The table lists 7 crystals of space group P-4m2 that contain arsenic with their density and lattice parameter c, calculated with revTPSS in VASP.

| crystal | density (g/cm³) | c (Å) |
|---|---|---|
| Al2SbAs | 3.98 | 5.94 |
| B2AsN | 4.81 | 4.29 |
| GaInAs2 | 5.41 | 5.92 |
| Ga2SbAs | 5.42 | 5.90 |
| CdSnAs2 | 5.56 | 6.20 |
| In2SbAs | 5.57 | 6.33 |
| B2SbAs | 5.74 | 5.04 |

The largest lattice parameter c belongs to In2SbAs, at 6.33 Å. The smallest belongs to B2AsN, at 4.29 Å. The lattice parameter c does not follow the density in any clear way here. Along B2SbAs 5.04 Å, Al2SbAs 5.94 Å, Ga2SbAs 5.90 Å, In2SbAs 6.33 Å, where one element is replaced by the next in its group, the lattice parameter c follows no steady direction.